### Computed elastic constant C44, volume per atom and elastic constant C12 for a set of crystals with the half-Heusler structure

The data set covers 18 crystals with the half-Heusler structure. For each of them the elastic constant C44, volume per atom and elastic constant C12 were calculated in SevenNet with SevenNet-l3i5, and the results are listed in the table.

```
crystal  C44 (GPa)  volume per atom (Å³)  C12 (GPa)
SrMgGe        10.1                  29.4         23
BaMgGe         7.2                  33.1         23
CaMgGe        24.9                  26.2         28
YNiSb         25.7                  21.4         67
ZnCuAs        17.9                  17.2         74
YPtSb         38.9                  24.2         76
ZnAlAu         9.6                  18.9         81
VNiSb         35.0                  17.1         87
HfPtSi        38.3                  18.9        129
MnHgSi         7.3                  20.5        129
NiPtSi        34.1                  14.1        140
TaCoSi        27.5                  15.1        147
NbCoSi        27.9                  15.1        151
AlCoRu        21.6                  15.5        157
TiCoSi        42.1                  14.2        159
VRuSi         46.2                  15.3        176
PtIrSi        46.5                  15.4        201
NiRuSi         7.8                  13.7        311
```

Looking at the volume per atom and the elastic constant C12 side by side, one tends to fall as the other rises: a larger volume per atom mostly comes with a lower elastic constant C12. One departure from this trend is PtIrSi: its volume per atom of 15.4 Å³ is larger than that of NiPtSi (14.1 Å³), yet its elastic constant C12, 201 GPa, is higher than the 140 GPa of NiPtSi. The crystals MnHgSi and ZnCuAs likewise depart from the tendency. Although MnHgSi has the larger volume per atom of the two, 20.5 Å³ against 17.2 Å³ for ZnCuAs, it shows the higher elastic constant C12, 129 GPa against 74 GPa. The volume per atom increases throughout the series CaMgGe 26.2 Å³, SrMgGe 29.4 Å³, BaMgGe 33.1 Å³, in which only one element changes, going down its group.